Computed volume per atom and formation energy of crystals that contain nickel

Collected below are the volume per atom and formation energy of 16 crystals that contain nickel, obtained from r2SCAN+rVV10 calculations carried out with the unnamed code.

```
crystal                volume per atom (Å³)  formation energy (eV/atom)
InNiSb (half-Heusler)                  19.8                       -0.19
In2Ni (P4/mmm)                         19.2                       -0.13
NiAuSn (I4/mmm)                        17.0                       -0.09
Ti6AlNi (Pm-3)                         15.6                       -0.20
HfNiGe (P6_3mc)                        15.3                       -0.79
Hf3Ni2Si3 (Cmcm)                       14.9                       -0.92
Ni2Pt2SiGe (Cm)                        14.1                       -0.44
TiNiGe (P-62m)                         13.6                       -0.69
ZrNi2Si2 (I4/mmm)                      13.5                       -0.86
Ni3PtSi3Ge (Pm)                        13.0                       -0.47
Al3NiCuRh (Amm2)                       13.0                       -0.51
NiSi2 (fluorite)                       12.9                       -0.37
Ni2Pd4Si3 (Amm2)                       12.9                       -0.64
Co2Ni3Si10 (I4/mmm)                    12.6                       -0.42
ZrNi6Si4 (P-6m2)                       11.9                       -0.69
NiPdB (P4/nbm)                         10.1                       -0.14
```

Of the crystals listed, NiAuSn has the highest formation energy, at -0.09 eV/atom, and Hf3Ni2Si3 the lowest, at -0.92 eV/atom. No clear relation between formation energy and volume per atom emerges from this table.